# Calculated minimum direct gap and mean nearest-neighbour distance of films with (110) faces

Given: the minimum direct gap and mean nearest-neighbour distance of 11 films with (110) faces, as calculated with r2SCAN+D3(BJ) in the unnamed plane-wave code.

<table>
<tr><th>crystal</th><th>crystal structure</th><th>film</th><th>minimum direct gap (eV)</th><th>mean nearest-neighbour distance (Å)</th></tr>
<tr><td>ZnO(110)</td><td>P4_2/mnm</td><td>9.8 Å</td><td>1.542</td><td>1.89</td></tr>
<tr><td>Ga2InN3(110)</td><td>–</td><td>10 Å, In at the surface</td><td>0.444</td><td>1.96</td></tr>
<tr><td>SnO2(110)</td><td>rutile</td><td>10.2 Å</td><td>1.389</td><td>2.01</td></tr>
<tr><td>Sr2SnO4(110)</td><td>Cmce</td><td>7.8 Å</td><td>3.085</td><td>2.11</td></tr>
<tr><td>Li2ClF(110)</td><td>P4/mmm</td><td>7.1 Å</td><td>7.085</td><td>2.12</td></tr>
<tr><td>LaSO(110)</td><td>Cmce</td><td>5.4 Å</td><td>2.510</td><td>2.15</td></tr>
<tr><td>BeSnP2(110)</td><td>I-42d</td><td>3.8 Å</td><td>1.641</td><td>2.19</td></tr>
<tr><td>CdF2(110)</td><td>fluorite</td><td>15.2 Å</td><td>3.831</td><td>2.29</td></tr>
<tr><td>GaAlP2(110)</td><td>I-42d</td><td>9.6 Å</td><td>1.773</td><td>2.33</td></tr>
<tr><td>LiZnP(110)</td><td>half-Heusler</td><td>6.1 Å</td><td>1.617</td><td>2.41</td></tr>
<tr><td>SrCaSbI(110)</td><td>P4/mmm</td><td>16.5 Å</td><td>0.585</td><td>3.18</td></tr>
</table>

Of these, Li2ClF(110) has the largest minimum direct gap (7.085 eV) and Ga2InN3(110) the smallest minimum direct gap (0.444 eV). Here the mean nearest-neighbour distance does not follow the minimum direct gap in any clear pattern.